### Band gaps for a set of crystals of space group Ima2

For this exercise we took 8 crystals of space group Ima2 and calculated their band gaps with LDA, using VASP. The results are in the table. All structures had been relaxed with PBEsol before we ran the calculations described here. Unlike the other columns, the mean atomic mass needed no calculation. We worked it out from the formula.

<table>
<tr><th>crystal</th><th>mean atomic mass (u)</th><th>band gap (eV)</th></tr>
<tr><td>Sr2In2O5</td><td>53.9</td><td>0.953</td></tr>
<tr><td>RbYCdN2</td><td>63.0</td><td>0.261</td></tr>
<tr><td>FeNiB</td><td>41.8</td><td>0.000</td></tr>
<tr><td>Ca2In2O5</td><td>43.3</td><td>0.976</td></tr>
<tr><td>Ba2In2O5</td><td>64.9</td><td>0.930</td></tr>
<tr><td>TiCoMo</td><td>67.6</td><td>0.000</td></tr>
<tr><td>ZnCd3SeS3</td><td>72.2</td><td>0.791</td></tr>
<tr><td>Na3AlSeC</td><td>31.2</td><td>0.484</td></tr>
</table>

We also compared the band gap with the mean atomic mass, but in this table the two showed no clear relation. For the series Ca2In2O5 0.976 eV, Sr2In2O5 0.953 eV, Ba2In2O5 0.930 eV, we replaced one element by the next one down its group. The band gap went down at every step. It was also useful to average by group. For the 3 crystals that contain indium, the mean band gap came to 0.953 eV, compared with 0.307 eV for the remaining crystals.